My calculations with PBE in Quantum ESPRESSO 7.5 gave the formation energy and band gap of the 8 crystals of space group I-4m2 that contain nitrogen shown in the table.

```
crystal       formation energy (eV/atom)  band gap (eV)
YSc2AlN4                          -1.485            0.5
AlB2N3                            -0.977            3.2
ScAl2Ga4SbN8                      -0.510            0.0
YSc2GaN4                          -1.265            0.7
YSc2InN4                          -1.257            0.8
Ga8P5N3                           -0.235            0.0
In3SbN2                            0.254            0.0
SrMgTa2N4                         -0.735            0.0
```

For YSc2AlN4 0.5 eV, YSc2GaN4 0.7 eV, YSc2InN4 0.8 eV, where only one element changes down a group, I found that the band gap goes up with each step. There is a rough trend in the table. The crystals with a larger band gap usually have a lower formation energy. For AlB2N3 and YSc2AlN4, the relation is reversed. The band gap of AlB2N3 is larger (3.2 eV against 0.5 eV), but its formation energy is higher (-0.977 eV/atom against -1.485 eV/atom). For the 3 crystals that contain aluminium, I got a mean band gap of 1.2 eV, compared with 0.3 eV for all other crystals in the table.